# Table of outward shift of the neighbours, maximum shift of a host atom and defect formation energy for point defects in crystals that contain sulfur

Listed below are 19 point defects in crystals that contain sulfur and their outward shift of the neighbours, maximum shift of a host atom and defect formation energy, each computed in CP2K 2026.2 with LDA.

| crystal | crystal structure | defect | mean outward shift of neighbours (Å) | max. shift of a host atom (Å) | defect formation energy (eV) |
|---|---|---|---|---|---|
| Sb4Se3S3 | Pm | Sb vacancy (next to 3 S and 3 Se), cell of 39 atoms | -0.27 | 1.9 | 2.4 |
| Ga2SeS | P6_3mc | Se-on-Ga antisite (next to 1 Ga and 3 Se), −1.5% biaxial strain in the (0001) plane, cell of 32 atoms | 0.24 | 1.2 | 2.4 |
| TiS3 | – | S vacancy (3-fold site), sheet, cell of 31 atoms | -0.99 | 1.0 | 0.7 |
| CdS | wurtzite | S vacancy, cell of 35 atoms | -0.31 | 0.6 | 1.5 |
| Sn4Se3S5 | P3m1 | Sn-on-Se antisite (site 3 of 3), cell of 36 atoms | 0.07 | 0.6 | 1.2 |
| Sn2SeS3 | P3m1 | S vacancy (site 1 of 3), cell of 23 atoms | 0.03 | 0.6 | 1.9 |
| ZnS | R3m | S vacancy (site 3 of 5), cell of 39 atoms | -0.24 | 0.6 | 4.0 |
| TiS2 | CdI2 type | S vacancy, +3% biaxial strain in the (0001) plane, cell of 26 atoms | 0.32 | 0.3 | 2.1 |
| Hg2SeS | P-4m2 | Hg-on-S antisite, cell of 32 atoms | 0.25 | 0.3 | 2.1 |
| ZrTiSe2S2 | P-3m1 | S vacancy, cell of 23 atoms | 0.25 | 0.3 | 2.9 |
| FeS2 | Pnnm | S vacancy, cell of 23 atoms | 0.00 | 0.2 | 2.6 |
| Cu2ZnSnS4 | I-42m | Sn vacancy, cell of 31 atoms | -0.19 | 0.2 | 3.4 |
| ZnCd3S4 | Cm | Zn-on-Cd antisite (site 1 of 3), cell of 32 atoms | -0.16 | 0.2 | -0.5 |
| SnSeS | R3m | Sn vacancy (site 2 of 2), cell of 23 atoms | -0.02 | 0.2 | 5.0 |
| Ti2Se3S | P3m1 | S vacancy, cell of 23 atoms | 0.16 | 0.2 | 3.4 |
| Sn4Te2SeS | P2/m | S-on-Te antisite (site 1 of 2), −1.5% biaxial strain in the (001) plane, cell of 32 atoms | -0.15 | 0.2 | -0.3 |
| SnS2 | CdI2 type | Sn-on-S antisite, +1% biaxial strain in the (0001) plane, cell of 27 atoms | -0.08 | 0.1 | 1.4 |
| Ti2SeS3 | P3m1 | S-on-Se antisite, cell of 24 atoms | -0.04 | 0.1 | -0.5 |
| TiSnSeS3 | P3m1 | S-on-Sn antisite, cell of 24 atoms | -0.09 | 0.1 | 1.5 |

The smallest outward shift of the neighbours was calculated for the S vacancy in TiS3, -0.99 Å, whereas the S vacancy in TiS2 reaches the largest outward shift of the neighbours in the set, 0.32 Å. The defect formation energies and outward shifts of the neighbours in the table show no consistent connection. Neutral defects are considered, with energies referred to the pure elements as the source and sink of atoms.